The band gap and effective electron mass given here for 8 crystals that contain oxygen are results of RPBE calculations carried out with VASP. The calculations were based on structures previously relaxed with PBEsol. Values of the mean atomic mass derive from the formula rather than from the calculations.

| crystal | band gap (eV) | electron mass (mₑ) | mean atomic mass (u) |
|---|---|---|---|
| BaSrP4O12 (P2/m) | 5.514 | 0.547 | 30.0 |
| LaScHf2O7 (C2) | 4.444 | 0.565 | 59.3 |
| CsAlSiO4 (P1) | 4.310 | 0.449 | 36.0 |
| MgInPO5 (P2_1/c) | 3.067 | 0.480 | 31.3 |
| SnSiO4 (F-43m) | 3.058 | 0.479 | 35.1 |
| Hf2Sb2O7 (Fd-3m) | 2.285 | 0.491 | 64.8 |
| SiGeSnCO8 (Imm2) | 2.224 | 0.390 | 30.0 |
| ZnCdSnO4 (Pmc2_1) | 0.933 | 0.171 | 51.5 |

An effective electron mass of 0.565 mₑ is calculated for LaScHf2O7, the largest value in the table. The smallest, 0.171 mₑ, belongs to ZnCdSnO4. Where the band gap is larger, the effective electron mass is usually larger too. An exception is CsAlSiO4: its band gap is larger than that of Hf2Sb2O7 (4.310 eV against 2.285 eV), yet its effective electron mass is smaller (0.449 mₑ against 0.491 mₑ). Averaged over the 3 crystals that contain tin, the effective electron mass is 0.347 mₑ. Over the other crystals it is 0.506 mₑ.